### Crystals of space group Pm-3m: calculated Poisson's ratio, Young's modulus and Debye temperature

Below are 6 crystals of space group Pm-3m. Their Poisson's ratio, Young's modulus and Debye temperature come from PBEsol calculations carried out in VASP.

```
crystal  Poisson's ratio  Young's modulus (GPa)  elastic Debye temperature (K)
ZrHf3C4             0.20                  449.6                         577.63
GaCo3N              0.31                  280.9                         545.47
YIn3N4              0.25                  260.6                         514.75
MgFe3O4             0.34                  179.6                         546.72
Mg3GaC              0.22                  113.8                         501.55
Ba3PN               0.24                   68.4                         249.52
```

No clear link between Poisson's ratio and Young's modulus can be seen in these values. The highest Poisson's ratio belongs to MgFe3O4, at 0.34. The lowest belongs to ZrHf3C4, at 0.20.